The table below lists the band gaps of 6 crystals that contain nitrogen, as calculated with r2SCAN in Quantum ESPRESSO. These calculations start from structures relaxed with a different method, PBE. The column of mean atomic mass is given for reference and follows from the formula alone.

```
crystal             band gap (eV)  mean atomic mass (u)
TaVN2 (P-6)                 0.000                    65
MgSc2N2F2 (F-43m)           2.577                    26
MgSiN2 (I-42d)              4.069                    20
Si3N4 (I-43d)               4.640                    20
Cu6PdRuN2 (P4/mmm)          0.000                    62
Sc3TiN4 (Pm-3m)             0.000                    30
```

The band gaps roughly run against the mean atomic masses, with the smaller band gaps found mostly among the crystals of higher mean atomic mass.